We ran PBEsol calculations in VASP 6.6.1 on 12 films with (110) faces, and what you see in the table are the resulting work function, surface energy and density of states near the Fermi level.

| crystal | crystal structure | film | work function (eV) | surface energy (J/m²) | DOS within 0.2 eV of the Fermi level (states/eV per atom) |
|---|---|---|---|---|---|
| La2Co3(110) | Cmce | 4.3 Å | 2.272 | 0.982 | 0.884 |
| LaO(110) | rock salt | 10.8 Å | 2.692 | 1.461 | 0.587 |
| NaPb(110) | P4/mmm | 11.9 Å | 3.183 | 0.353 | 0.421 |
| Hf(110) | fcc | 9.4 Å | 3.366 | 1.921 | 1.304 |
| TiGa(110) | P4/mmm | 15.7 Å | 4.102 | 1.651 | 0.869 |
| CoCu2(110) | C2/m | 4.7 Å | 4.342 | 2.246 | 0.985 |
| Ti2AlGa(110) | Pmmm | 4.6 Å | 4.398 | 1.889 | 1.592 |
| HgPtSn(110) | half-Heusler | 4.5 Å | 4.556 | 0.825 | 0.646 |
| SnAs(110) | rock salt | 16.2 Å | 4.576 | 0.634 | 0.426 |
| AlPd(110) | CsCl type | 4.3 Å | 4.857 | 1.431 | 0.436 |
| Si(110) | I4_1/amd | 6.7 Å | 4.903 | 1.330 | 0.446 |
| IrRu(110) | P4/mmm | 11.4 Å | 5.375 | 3.512 | 1.179 |

- Now compare surface energy with density of states near the Fermi level: crystals with a higher surface energy mostly have a higher density of states near the Fermi level too.
- If you compare LaO(110) with La2Co3(110), it goes against the trend. LaO(110) has the higher surface energy (1.461 J/m² against 0.982 J/m²), and still its density of states near the Fermi level (0.587 states/eV per atom) is lower than that of La2Co3(110) (0.884 states/eV per atom).
- There is another exception in AlPd(110) and HgPtSn(110). Of the two, AlPd(110) has the higher surface energy, 1.431 J/m² against 0.825 J/m², yet its density of states near the Fermi level is lower than that of HgPtSn(110): 0.436 states/eV per atom compared with 0.646 states/eV per atom.
- For density of states near the Fermi level, the two ends are Ti2AlGa(110) at 1.592 states/eV per atom and NaPb(110) at 0.421 states/eV per atom.